The table lists the bulk modulus, density, Young's modulus and volume per atom of 11 crystals that contain nickel, calculated with AM05 in SIESTA 5.4.2.

| crystal | bulk modulus (GPa) | density (g/cm³) | Young's modulus (GPa) | volume per atom (Å³) |
|---|---|---|---|---|
| Na2NiO2 (I4/mmm) | 32 | 2.39 | 22 | 19.03 |
| Ti2Ni (antifluorite) | 137 | 5.38 | 23 | 15.89 |
| NiCu2 (fluorite) | 158 | 7.91 | 37 | 13.01 |
| Cd2NiAuPb2 (F222) | 77 | 11.68 | 57 | 21.20 |
| In2Ni (antifluorite) | 90 | 8.30 | 100 | 19.23 |
| NiSb (NiAs type) | 129 | 8.83 | 146 | 16.96 |
| AlNi (R-3m) | 159 | 5.84 | 185 | 12.18 |
| NiO (R-3m) | 224 | 7.11 | 202 | 8.73 |
| Ni3Au (Cu3Au type) | 206 | 12.92 | 205 | 11.98 |
| NbNiSi (half-Heusler) | 192 | 6.75 | 209 | 14.74 |
| TaNiSi (half-Heusler) | 207 | 10.10 | 217 | 14.67 |

Bulk modulus and volume per atom mostly move in opposite directions in this set. The trend does not hold for NbNiSi compared with NiCu2. With a bulk modulus of 192 GPa against 158 GPa, NbNiSi still has the larger volume per atom, 14.74 Å³ against 13.01 Å³. The highest bulk modulus belongs to NiO and the lowest bulk modulus to Na2NiO2.